We calculated the density of states near the Fermi level and defect formation energy of 8 copper interstitials in crystals that contain copper with r2SCAN, using VASP 6.6.1. The results are given in the table.

```
crystal    crystal structure                             defect  DOS within 0.4 eV of the Fermi level (states/eV per atom)  defect formation energy (eV)
HfCu2P2                P-3m1  Cu interstitial, cell of 31 atoms                                                      0.164                         1.416
Th2Cu                 I4/mcm  Cu interstitial, cell of 25 atoms                                                      1.046                         1.694
LuZnCuAs2               P3m1  Cu interstitial, cell of 31 atoms                                                      0.160                         1.703
LaCu5                 P6/mmm  Cu interstitial, cell of 37 atoms                                                      0.526                         1.709
CuAsS                   Pnma  Cu interstitial, cell of 25 atoms                                                      0.145                         1.803
Cu6SnO8                Fm-3m  Cu interstitial, cell of 31 atoms                                                      0.474                         2.009
BaCuAs              P6_3/mmc  Cu interstitial, cell of 25 atoms                                                      0.255                         2.258
Cu                       fcc  Cu interstitial, cell of 28 atoms                                                      0.294                         4.911
```

The density of states near the Fermi level and the defect formation energy show no clear relation in this table. The defect formation energy is highest for the Cu interstitial in Cu and lowest for the Cu interstitial in HfCu2P2. We consider neutral defects only. The energies assume that atoms are exchanged with the pure elements.